### Table of change in volume per atom and distance to the site's neighbours for point defects in crystals that contain tantalum

Below are change in volume per atom and distance to the site's neighbours of 9 point defects in crystals that contain tantalum. All values were calculated with MACE-MPA-0+D3(BJ) in MACE 0.3.16.

\begin{tabular}{lrrrr}
\hline
crystal & crystal structure & defect & change in volume (\%) & mean distance to neighbours (Å) \\
\hline
TaNbV2O10 & Pm & 5\% N & 0.61 & 1.6042 \\
ScTaSi2O8 & I-4m2 & Ge-doped, cell of 36 atoms & 1.49 & 1.7384 \\
TaAlO4 & I4\_1md & Si-doped, cell of 36 atoms & -1.29 & 1.8374 \\
LiTaO3 & R3c & Ni-doped, cell of 40 atoms & -1.97 & 1.8758 \\
YTaO4 & P2/c & Ru-doped, cell of 24 atoms & 0.22 & 1.9890 \\
Ta2O5 & Cmmm & 8.33\% Pd & -0.17 & 1.9948 \\
Ta3NbO10 & Cm & S-doped, cell of 28 atoms & 2.66 & 2.4147 \\
TaCuS3 & Pnma & W-doped, cell of 40 atoms & -1.14 & 2.5235 \\
TaAs2 & C2/m & 16.7\% Nb & -0.18 & 2.8331 \\
\hline
\end{tabular}

The change in volume per atom of S-doped Ta3NbO10, 2.66 %, is the largest in the table. That of Ni-doped LiTaO3, -1.97 %, is the smallest. Distance to the site's neighbours and change in volume per atom are not clearly related here.